### Bulk modulus, elastic constant C13 and elastic constant C44 for a set of crystals of space group R3m

For 8 crystals of space group R3m, bulk modulus, elastic constant C13 and elastic constant C44 were computed at the PET-OMAD-S level using UPET 0.3.1 and are summarized in the table.

| crystal | bulk modulus (GPa) | C13 (GPa) | C44 (GPa) |
|---|---|---|---|
| Be4CdS5 | 81.33 | 43.4 | 37.60 |
| MgHgSe2 | 47.31 | 34.2 | 11.29 |
| Zr2Hf2Ti3N7 | 248.98 | 182.7 | 186.44 |
| Zr3CN | 154.08 | 86.2 | 63.67 |
| MgZn4S5 | 70.57 | 42.2 | 22.52 |
| Zr2Ti2CN3 | 238.31 | 159.3 | 176.64 |
| SiSn3Pb6 | 34.52 | 24.6 | 11.38 |
| K2Ba3Sr2Ca | 8.03 | 3.7 | 3.46 |

Elastic constant C13 and bulk modulus place the crystals in an identical order. The 3 crystals that contain zirconium have a mean bulk modulus of 213.79 GPa, against 48.35 GPa for the remainder. The bulk modulus of Zr2Hf2Ti3N7, 248.98 GPa, is the maximum of the set. The minimum, 8.03 GPa, belongs to K2Ba3Sr2Ca.